### Calculated gap between filled and empty levels and maximum atomic spin moment for silver-doped crystals

The 10 silver-doped crystals in the table come with their gap between filled and empty levels and maximum atomic spin moment. These are r2SCAN+D3(BJ) results from the unnamed code.

```
crystal	crystal structure	defect	gap between filled and empty levels (eV)	max. spin moment of an atom (μB)
ZnGa2S4	P-42m	Ag-doped, cell of 28 atoms	0.00	0.1
GaN	zinc blende	Ag-doped, cell of 32 atoms	0.00	0.4
Mg3Zn5O8	Cm	Ag-doped, cell of 32 atoms	0.00	0.3
MgGeP2	I-42d	Ag-doped, cell of 40 atoms	0.00	0.1
ZnWO4	P2/c	Ag-doped, cell of 24 atoms	0.09	0.5
In2S3	R-3c	Ag-doped, cell of 40 atoms	0.29	0.4
Cd2SnO4	Pbam	Ag-doped, cell of 28 atoms	0.53	0.4
ZrO2	Pca2_1	Ag-doped, cell of 24 atoms	0.57	0.4
TiO2	I4_1/amd	Ag-doped, cell of 30 atoms	0.62	0.4
Al2O3	R-3c	Ag-doped, cell of 70 atoms	1.16	0.8
```

Among the entries, 3 contain zinc. Their gap between filled and empty levels averages 0.03 eV, while the other crystals average 0.45 eV. On the whole, the maximum atomic spin moment is larger in crystals whose gap between filled and empty levels is larger. An example against the trend: Ag-doped ZrO2 has a gap between filled and empty levels of 0.57 eV, Ag-doped ZnWO4 one of 0.09 eV. The maximum atomic spin moment of Ag-doped ZrO2 is 0.4 μB, which is smaller than 0.5 μB for Ag-doped ZnWO4.